**Computed distance to the site's neighbours and change in volume per atom of point defects in crystals that contain titanium**

The table below lists the distance to the site's neighbours and change in volume per atom of 9 point defects in crystals that contain titanium, all calculated with MACE-MPA-0 in MACE 0.3.16.

```
crystal,crystal structure,defect,mean distance to neighbours (Å),change in volume (%)
Ti2CuAu,P4mm,6.25% Zr,2.96,1.27
Ti,hcp,2.78% Mg,2.93,0.25
Ti5Se4,I4/m,"Te-doped, cell of 27 atoms",2.78,1.50
Ti2GaAs3,P-6m2,"Ge-doped, cell of 24 atoms",2.61,-1.90
Ti3SeS2,P-6m2,16.7% V,2.48,-1.23
Zr2TiN3,P-3m1,8.33% F,2.41,1.69
Ba2TiSnO6,Fm-3m,4.17% P,2.40,6.88
ZrTi2N3,Immm,25% Mn,2.22,0.38
Sr2TiRuO6,P4/mmm,"H-doped, cell of 40 atoms",1.87,-0.36
```

Of all the entries, Ti2CuAu with 6.25% Zr comes out with the largest distance to the site's neighbours (2.96 Å) and H-doped Sr2TiRuO6 with the smallest distance to the site's neighbours (1.87 Å). The table shows no clear relationship between the distance to the site's neighbours and the change in volume per atom. The distance to the site's neighbours of Zr2TiN3 with 8.33% F and of Ba2TiSnO6 with 4.17% P is nearly identical, at 2.41 Å and 2.40 Å, yet the change in volume per atom is 1.69 % for Zr2TiN3 with 8.33% F and 6.88 % for Ba2TiSnO6 with 4.17% P.